We calculated the defect formation energy and maximum shift of a host atom of 12 point defects in crystals that contain palladium with LDA, running the calculations in VASP 6.6.1. The table gathers the results.

| crystal | crystal structure | defect | defect formation energy (eV) | max. shift of a host atom (Å) |
|---|---|---|---|---|
| PdPTe | Cm | Te-on-Pd antisite, cell of 24 atoms | 1.2 | 0.78 |
| LaGa3Pd | I-4m2 | Ga vacancy (5-fold site), cell of 24 atoms | 1.6 | 0.65 |
| PdS2 | Pbca | Pd interstitial, cell of 25 atoms | 2.4 | 0.49 |
| TiPd2PtSi4 | Pm | Si-on-Pt antisite, cell of 32 atoms | 2.4 | 0.36 |
| SrPd5 | P6/mmm | O interstitial, cell of 37 atoms | −1.0 | 0.21 |
| PdPtSi2 | Pmn2_1 | Si-on-Pt antisite, +1.6% biaxial strain in the (001) plane, cell of 32 atoms | 3.1 | 0.16 |
| PdTeSe | P3m1 | Te vacancy, cell of 26 atoms | 2.0 | 0.09 |
| La2Pd3Pt3 | P-4m2 | Pt vacancy (next to 4 La, 4 Pd and 4 Pt), cell of 31 atoms | 1.2 | 0.08 |
| TiMnPd2Sb2 | R3m | Sb vacancy (site 2 of 2), cell of 23 atoms | 3.8 | 0.07 |
| HfPdSn | half-Heusler | Pd-on-Sn antisite, cell of 24 atoms | 2.4 | 0.05 |
| Cu7Pd | Pmmm | Cu vacancy (site 1 of 4), cell of 31 atoms | 1.3 | 0.05 |
| PdPtSe2S2 | P2_1/c | Pt-on-Pd antisite, cell of 24 atoms | 0.1 | 0.02 |

The highest defect formation energy belongs to the Sb vacancy in TiMnPd2Sb2 (3.8 eV), the lowest to the O interstitial in SrPd5 (−1.0 eV). It is worth checking whether defect formation energy and maximum shift of a host atom are related. In this table they show no clear connection. These are neutral defects. Their energies are for exchanging atoms with the pure elements.